### Crystals of space group C2, calculated mean nearest-neighbour distance and Debye temperature

Calculations with PBEsol in GPAW 26.7.0 gave the mean nearest-neighbour distance and Debye temperature of 7 crystals of space group C2, which are listed here.

```
crystal        mean nearest-neighbour distance (Å)  elastic Debye temperature (K)
Al3GaFe2                                      2.49                         558.78
Ga2CuAgTe2Se2                                 2.49                         220.71
AlIn4As3P2                                    2.49                         282.87
Ga2Cu2TeS3                                    2.32                         312.99
Zn2Si2AsP3                                    2.29                         456.36
SiGeSn2Se4S4                                  2.27                         176.49
V2ZnCdO7                                      1.78                         329.20
```

The Debye temperature and the mean nearest-neighbour distance show no clear relation in this table.